For 13 crystals of space group Fm-3m, the minimum optical phonon frequency, minimum direct gap and maximum zone-centre phonon frequency without LO shift were obtained from r2SCAN calculations in VASP 6.6.1 and are collected in the following table. The mean atomic mass is included for reference and is derived from the chemical formula rather than from the calculations.

| crystal | min. optical phonon at Γ (cm⁻¹) | mean atomic mass (u) | minimum direct gap (eV) | max. phonon at Γ, no LO shift (cm⁻¹) |
|---|---|---|---|---|
| Rb2SiF6 | 84.8 | 35 | 8.321 | 732.68 |
| Cs2RbYF6 | -72.0 | 55 | 7.236 | 494.56 |
| Ba2TaGaO6 | 131.6 | 62 | 4.419 | 793.95 |
| Ba2TaAlO6 | 140.8 | 58 | 4.084 | 786.05 |
| Ba2BiPO6 | 108.8 | 61 | 3.449 | 740.05 |
| MgPb2TeO6 | -97.6 | 66 | 3.409 | 775.81 |
| Ba2CaWO6 | -81.8 | 59 | 3.288 | 843.90 |
| Cs2TeCl6 | 47.5 | 67 | 3.083 | 281.82 |
| K2TeCl6 | -46.3 | 46 | 2.963 | 300.21 |
| Cs2PdCl6 | 53.0 | 65 | 1.640 | 329.25 |
| Li3Bi | 155.3 | 57 | 1.497 | 313.38 |
| Cs2PdBr6 | 44.0 | 95 | 0.902 | 248.57 |
| Cs2SnI6 | 12.0 | 127 | 0.455 | 158.23 |

- A higher maximum zone-centre phonon frequency without LO shift is generally accompanied by a larger minimum direct gap, although the trend is not strict.
- Contrary to this tendency, Ba2CaWO6 has a higher maximum zone-centre phonon frequency without LO shift than Rb2SiF6 (843.90 cm⁻¹ against 732.68 cm⁻¹), while its minimum direct gap is smaller (3.288 eV against 8.321 eV).
- Although Rb2SiF6 and Ba2BiPO6 have nearly equal values of the maximum zone-centre phonon frequency without LO shift, 732.68 cm⁻¹ and 740.05 cm⁻¹, the minimum direct gap is 8.321 eV for Rb2SiF6 and 3.449 eV for Ba2BiPO6.

Imaginary phonon frequencies are listed in the table as negative values. Their presence indicates that the structure is not stable in this form.